Comparing minimum direct gaps across crystals that contain scandium

This table lists the minimum direct gaps of 9 crystals that contain scandium. The values were calculated with PW91 in FLEUR. The structures used here come from an earlier relaxation with PBE. The mean atomic mass depends only on the chemical formula. It is therefore not a calculated property.

```
crystal	minimum direct gap (eV)	mean atomic mass (u)
Sc2O3 (R-3c)	4.2	27.58
Sc4AlN5 (R-3m)	1.3	27.68
Sc2Al3InN6 (Amm2)	0.9	30.81
Sc5InN6 (Cmmm)	0.5	35.30
YSc6InN8 (C2/m)	0.5	36.59
LaSc3O6 (R3)	4.3	36.98
Sc5In2N7 (R-3m)	1.5	39.46
Sc2InN3 (C2/m)	1.2	41.13
Sc3C2I (P-3m1)	0.7	47.63
```

I could not find a clear trend between the mean atomic mass and the minimum direct gap in this table.